The electron affinity and minimum direct gap of films that contain phosphorus

This section collects the electron affinity and minimum direct gap of 7 films that contain phosphorus. Every value was obtained from HSE06+D3(BJ) calculations carried out in VASP. The crystal structures were not relaxed with the method used for the properties but, in a preceding step, with r2SCAN.

```
crystal,crystal structure,film,electron affinity (eV),minimum direct gap (eV)
Cd2PCl(11-20),R3m,10.8 Å,3.7,1.65
In3AsPN(010),Cm,8.1 Å,4.0,1.59
In2SbP(11-20),P3m1,6.7 Å,4.1,1.72
In3P2N(11-20),P3m1,5.9 Å,4.2,1.59
Ga3In2As4P(11-20),R3m,6.1 Å,4.4,1.26
Al2GaIn2P5(11-20),R3m,6.0 Å,4.6,1.35
CuP2(001),P2_1/c,13.7 Å,5.2,0.69
```

In these crystals, a larger minimum direct gap generally goes along with a smaller electron affinity. A counterexample is provided by In2SbP(11-20), whose minimum direct gap of 1.72 eV is larger than the 1.65 eV of Cd2PCl(11-20), while its electron affinity of 4.1 eV is larger than that of Cd2PCl(11-20), which is 3.7 eV. At 5.2 eV, the electron affinity of CuP2(001) is largest among these crystals, and at 3.7 eV, that of Cd2PCl(11-20) is smallest.